The following data cover 6 crystals of space group C2/m. For each, the table gives the formation energy and density of states near the Fermi level, calculated with r2SCAN in VASP.

| crystal | formation energy (eV/atom) | DOS within 0.2 eV of the Fermi level (states/eV per atom) |
|---|---|---|
| Ag3BiTe4 | -0.096 | 0.37 |
| CuPt | -0.140 | 0.62 |
| NbWSi2Ge2 | -0.213 | 0.24 |
| CaCu2Sn2 | -0.340 | 0.35 |
| Ta3AlC4 | -0.519 | 0.23 |
| HfTa3C4 | -0.865 | 0.27 |

As a rule, crystals with a higher density of states near the Fermi level also have a higher formation energy, though the tendency is not strict. One exception is CuPt. Its density of states near the Fermi level is higher than that of Ag3BiTe4 (0.62 states/eV per atom against 0.37 states/eV per atom), yet its formation energy is lower (-0.140 eV/atom against -0.096 eV/atom). The formation energy ranges from -0.865 eV/atom for HfTa3C4 to -0.096 eV/atom for Ag3BiTe4.